# Calculated formation energy, effective hole mass, volume per atom and minimum direct gap of crystals that contain sulfur

For 10 crystals that contain sulfur we calculated the formation energy, effective hole mass, volume per atom and minimum direct gap with PBE in VASP, and the results are in the table below.

```
crystal	formation energy (eV/atom)	hole mass (mₑ)	volume per atom (Å³)	minimum direct gap (eV)
Zn8Te3Se2S3 (Pm)	-0.605	0.2	24.356	0.8
GaCuS2 (I-42d)	-0.579	0.3	19.187	0.7
Li2Be2GeS (P4mm)	-0.405	0.5	13.929	0.9
Mg3Zn2Cd3S8 (C2/m)	-0.823	0.6	18.678	1.0
PbAs2S4 (Pnma)	-0.226	0.9	23.656	0.9
NaTaS3 (R3c)	-0.927	0.9	21.641	1.1
Pb8Te3Se4S (P3m1)	-0.397	0.9	39.591	1.0
K2AgSbS4 (Fddd)	-0.604	1.6	30.319	1.7
Si2GeSn3S12 (P1)	-0.336	1.8	26.162	1.6
RbNa2S3 (Amm2)	-0.820	1.9	27.681	1.6
```

There is a rough trend that the minimum direct gap is larger where the effective hole mass is larger. PbAs2S4 and Mg3Zn2Cd3S8 go the other way. Although the effective hole mass of PbAs2S4 (0.9 mₑ) is larger than that of Mg3Zn2Cd3S8 (0.6 mₑ), the minimum direct gap of PbAs2S4 (0.9 eV) is smaller than that of Mg3Zn2Cd3S8 (1.0 eV).